### Table of films with (110) faces with their mean nearest-neighbour distance, band gap and ionisation energy

The table below lists the mean nearest-neighbour distance, band gap and ionisation energy of 11 films with (110) faces, all calculated with r2SCAN in GPAW.

| crystal | crystal structure | film | mean nearest-neighbour distance (Å) | band gap (eV) | ionisation energy (eV) |
|---|---|---|---|---|---|
| Rb2SiF6(110) | Fm-3m | 9.2 Å | 1.97 | 7.61 | 8.479 |
| LiCl(110) | rock salt | 7.2 Å | 2.39 | 5.87 | 7.120 |
| CsCl(110) | CsCl type | 8.4 Å | 3.56 | 5.07 | 5.654 |
| LiI(110) | rock salt | 4.3 Å | 2.71 | 4.56 | 6.359 |
| RbBr(110) | rock salt | 14.9 Å | 3.40 | 4.44 | 5.706 |
| NaI(110) | rock salt | 4.5 Å | 3.04 | 4.19 | 6.090 |
| SrS(110) | rock salt | 16.9 Å | 2.96 | 2.51 | 4.271 |
| AlN(110) | zinc blende | 4.7 Å | 1.82 | 2.08 | 5.303 |
| BP(110) | zinc blende | 6.4 Å | 1.91 | 0.89 | 5.979 |
| AlAs(110) | zinc blende | 6.1 Å | 2.44 | 0.64 | 5.600 |
| CsNa2Bi(110) | Heusler | 11.5 Å | 3.34 | 0.45 | 2.370 |

Broadly, the crystals with a higher ionisation energy are the ones with a larger band gap, though there are exceptions. NaI(110) and CsCl(110) go against it. The ionisation energy of NaI(110) is higher than that of CsCl(110) (6.090 eV and 5.654 eV), but the band gap of NaI(110) is smaller: 4.19 eV compared with 5.07 eV. BP(110) and SrS(110) are another exception: BP(110) has the higher ionisation energy (5.979 eV against 4.271 eV), but its band gap is smaller (0.89 eV against 2.51 eV). At the top end for ionisation energy is Rb2SiF6(110) with 8.479 eV. At the bottom is CsNa2Bi(110) with 2.370 eV.